Calculated mean nearest-neighbour distance, density of states near the Fermi level and density for crystals of space group P-6m2

Listed here are 6 crystals of space group P-6m2 together with their mean nearest-neighbour distance, density of states near the Fermi level and density, which were obtained from vdW-DF-cx calculations in SIESTA. Mean atomic masses were obtained from the formulas and are not outputs of the calculations.

```
crystal,mean atomic mass (u),mean nearest-neighbour distance (Å),DOS within 0.2 eV of the Fermi level (states/eV per atom),density (g/cm³)
VInP2Cl2,50,2.57,0.73,3.8
VInP2Br2,65,2.62,0.59,4.6
VInP2I2,80,2.69,0.47,5.2
Sc2AlSb3,80,2.91,0.29,5.3
WMoP2Br2,84,2.55,0.95,7.6
Fe6CoMo,61,2.41,1.18,9.5
```

Among these crystals, Fe6CoMo has the highest density of states near the Fermi level, 1.18 states/eV per atom, and Sc2AlSb3 the lowest density of states near the Fermi level, 0.29 states/eV per atom. Here, mean nearest-neighbour distance and density of states near the Fermi level put the crystals in opposite sequences, with no entry out of place.